Formation energy, bulk modulus and maximum zone-centre phonon frequency without LO shift of crystals that contain hafnium

The formation energy, bulk modulus and maximum zone-centre phonon frequency without LO shift given here for 16 crystals that contain hafnium were obtained by calculation, using PET-OMat-S as implemented in UPET 0.3.1. Unlike the other columns, the mean atomic mass was not calculated but taken from the formula of each crystal.

```
crystal	formation energy (eV/atom)	bulk modulus (GPa)	mean atomic mass (u)	max. phonon at Γ, no LO shift (cm⁻¹)
BaHfAs2 (R-3m)	-1.0330	64.9	116	190.0
MgHf11Si8 (P4/m)	-0.7444	136.3	111	413.9
HfNi3Si3Ge (Pm)	-0.3924	140.0	64	435.5
HfV3Si3Ge (Pm)	-0.4027	157.2	61	460.7
HfV3Si4 (Pm)	-0.4728	165.4	55	464.5
HfAlC2 (P-6m2)	-0.0969	165.7	57	664.7
HfIrSi (P-62m)	-1.0550	209.5	133	381.6
HfTi2C2N (P-3m1)	-1.2057	246.1	52	664.0
Hf4Ti3C3N4 (I4mm)	-1.4268	246.7	68	625.1
ZrHf5N6 (P2/m)	-1.8119	250.4	89	516.9
HfTi3CrN5 (I4mm)	-1.5075	250.9	44	585.3
HfTi2CrN4 (P2/m)	-1.4218	251.9	48	613.4
HfV4N5 (I4/m)	-1.2123	253.5	45	687.6
HfTi2NbN4 (P2/m)	-1.5737	262.8	53	548.0
Hf2WMo2C5 (R-3m)	-0.3280	288.8	79	669.4
HfTa3C4 (Pmmm)	-0.7526	290.6	96	661.7
```

As a general tendency, the bulk modulus is higher where the maximum zone-centre phonon frequency without LO shift is higher. Compare HfAlC2 with HfTi2NbN4. Although HfAlC2 has the higher maximum zone-centre phonon frequency without LO shift (664.7 cm⁻¹, against 548.0 cm⁻¹ for HfTi2NbN4), its bulk modulus of 165.7 GPa is lower than the 262.8 GPa of HfTi2NbN4. With a maximum zone-centre phonon frequency without LO shift of 664.7 cm⁻¹ for HfAlC2 and 661.7 cm⁻¹ for HfTa3C4, the two are close in this respect. Their bulk modulus, however, differs clearly, at 165.7 GPa against 290.6 GPa.